### Crystals of space group Cm that contain oxygen and their calculated band gap and formation energy

We calculate the band gap and formation energy of 8 crystals of space group Cm that contain oxygen with PBEsol, using VASP, and collect the values in the table below.

```
crystal     band gap (eV)  formation energy (eV/atom)
ZrHf2GeO8             3.6                     −3.0632
Hf2TiSnO8             3.0                     −3.0166
ZrTi2GeO8             2.6                     −2.8621
HfNb3O8               0.0                     −2.8062
HfMoO5                1.6                     −2.6285
HfTiW2N4O4            0.9                     −1.7140
TiCrCO                0.0                     −1.3295
MgCoHg2O4             0.0                     −0.9062
```

The band gap and the formation energy largely run against each other: a larger band gap usually comes with a lower formation energy. The tendency does not hold for HfTiW2N4O4 and HfNb3O8. With 0.9 eV against 0.0 eV, HfTiW2N4O4 has the larger band gap, yet its formation energy is higher: −1.7140 eV/atom against −2.8062 eV/atom.